Overview of the calculated Drude plasma energy and Poisson's ratio of crystals of two elements

The Drude plasma energy and Poisson's ratio of 13 crystals of two elements are listed in the table below. All values were calculated with PBEsol in VASP.

```
crystal              Drude plasma energy (eV)  Poisson's ratio
FeCo (CsCl type)                        6.386            0.301
LiPt2 (cubic Laves)                     5.587            0.279
AgPd3 (Cu3Au type)                      6.620            0.356
CaSn (Cmcm)                             3.078            0.258
BaAl4 (I4/mmm)                          3.844            0.244
Rh2W (Cmcm)                             4.700            0.289
Ta2Mo (I4/mmm)                          7.088            0.380
Al5Ni (C2/m)                            7.446            0.315
Au3Pt (Cu3Au type)                      6.890            0.439
Ta2Nb (CdI2 type)                       7.216            0.359
CoPt (P4/mmm)                           7.058            0.287
NiW3 (Cu3Au type)                       6.963            0.361
CaTl (CsCl type)                        6.418            0.256
```

The Drude plasma energy is highest for Al5Ni (7.446 eV) and lowest for CaSn (3.078 eV). A broad positive relation between Poisson's ratio and Drude plasma energy is seen: the crystals with a higher Poisson's ratio mostly show a higher Drude plasma energy. An exception to this tendency is provided by Au3Pt and Al5Ni: Au3Pt has the higher Poisson's ratio of the two (0.439 against 0.315), yet its Drude plasma energy (6.890 eV) is lower than that of Al5Ni (7.446 eV). A similar Poisson's ratio does not imply a similar Drude plasma energy, as shown by CaSn (0.258, 3.078 eV) and CaTl (0.256, 6.418 eV).